The formation energies of 8 crystals that contain ruthenium were computed in VASP at the PBEsol level and are listed here. The mean atomic mass comes from the chemical formula, not from the calculations.

```
crystal     structure  mean atomic mass (u)  formation energy (eV/atom)
Al5Co2Ru3        Cmmm                    56                       -0.62
Sc4ZnGa2Ru       R-3m                    61                       -0.59
Sc2Ru2AsP         P-6                    66                       -1.09
IrRuSi4        P4/mmm                    68                       -0.43
Sc3RhRu2        P-3m1                    73                       -0.68
TiRuGe         P4/nmm                    74                       -0.56
RuMoSi          P-62m                    75                       -0.38
NiPt2RuGe4         Pm                   105                       -0.42
```

The formation energy ranges from -1.09 eV/atom for Sc2Ru2AsP to -0.38 eV/atom for RuMoSi. The mean atomic mass and the formation energy mostly rise together across the table. Compare Sc2Ru2AsP with Al5Co2Ru3: the mean atomic mass is 66 u against 56 u, while the formation energy is -1.09 eV/atom against -0.62 eV/atom, so Sc2Ru2AsP has the lower formation energy despite the higher mean atomic mass. Split by whether they contain scandium, the crystals differ in mean formation energy: -0.79 eV/atom for those 3, -0.48 eV/atom for the others.